**Values of density of states near the Fermi level, lattice parameter c and volume per atom in crystals of space group P-62m**

Below are calculated density of states near the Fermi level, lattice parameter c and volume per atom for 10 crystals of space group P-62m. The values come from LDA calculations run in Quantum ESPRESSO. Unlike the other columns, the mean atomic mass does not come from the calculations but from the formula.

```
crystal      DOS within 0.2 eV of the Fermi level (states/eV per atom)  c (Å)  volume per atom (Å³)  mean atomic mass (u)
Zr3Al3NiCu2                                                       0.52   3.89                 15.51                  60.0
Zr3Al3Cu2Rh                                                       0.80   3.98                 16.02                  65.0
Zr3Al3Cu2Pd                                                       0.49   3.98                 16.13                  65.3
Zr3Al3Cu2Pt                                                       0.49   3.98                 16.18                  75.2
NiRu2                                                             1.10   4.11                 12.19                  86.9
Zr6TiTe2                                                          0.78   3.68                 20.83                  94.5
Pd2Ge                                                             0.21   3.41                 14.38                  95.2
Zr6NiTe2                                                          0.60   3.64                 20.15                  95.7
TaN                                                               0.09   2.87                 10.92                  97.5
Pt6SiGe2                                                          0.21   3.51                 14.56                 149.3
```

Crystals with a higher density of states near the Fermi level tend to have a larger lattice parameter c as well. Zr6TiTe2 has a higher density of states near the Fermi level than Zr3Al3Cu2Pd, 0.78 states/eV per atom against 0.49 states/eV per atom, but a smaller lattice parameter c, 3.68 Å against 3.98 Å. This runs against the trend.

Zr6NiTe2 and Zr3Al3Cu2Pt also depart from the trend. The density of states near the Fermi level of Zr6NiTe2 is higher, 0.60 states/eV per atom compared with 0.49 states/eV per atom, but its lattice parameter c of 3.64 Å is smaller than the 3.98 Å of Zr3Al3Cu2Pt. The density of states near the Fermi level ranges from 0.09 states/eV per atom for TaN to 1.10 states/eV per atom for NiRu2. The 3 crystals that contain nickel have a mean density of states near the Fermi level of 0.74 states/eV per atom. For the others, the mean is 0.44 states/eV per atom.